# Table of mean nearest-neighbour distance and surface energy: films that contain palladium

Below are calculated values of the mean nearest-neighbour distance and surface energy for 9 films that contain palladium. The method throughout was SevenNet-0, run in SevenNet.

\begin{tabular}{lrrrr}
\hline
crystal & crystal structure & film & mean nearest-neighbour distance (Å) & surface energy (J/m²) \\
\hline
PdSe2(100) & Pa-3 & 15.8 Å & 2.509 & -0.014 \\
PdSb2(001) & Pa-3 & 9.8 Å & 2.692 & 0.271 \\
PdRuGe2(100) & P2\_1 & 4.8 Å & 2.497 & 0.735 \\
AlPd(110) & CsCl type & 10.8 Å & 2.614 & 0.984 \\
MnPd(110) & CsCl type & 13.0 Å & 2.670 & 1.079 \\
NiPd(10-10) & P-3m1 & 7.0 Å & 2.459 & 1.229 \\
PdPtSi2(010) & Pmc2\_1 & 18.0 Å & 2.426 & 1.277 \\
Ni3Pd(110) & Pmmm & 6.2 Å & 2.467 & 1.379 \\
Co3Pd(100) & Imm2 & 6.4 Å & 2.414 & 2.121 \\
\hline
\end{tabular}

Taken across the table, the crystals with the larger mean nearest-neighbour distance mostly show the lower surface energy. Compare MnPd(110) and PdSe2(100). Although MnPd(110) has the larger mean nearest-neighbour distance (2.670 Å, with 2.509 Å for PdSe2(100)), its surface energy is higher, at 1.079 J/m² against −0.014 J/m². Mean nearest-neighbour distance runs from 2.414 Å for Co3Pd(100) up to 2.692 Å for PdSb2(001).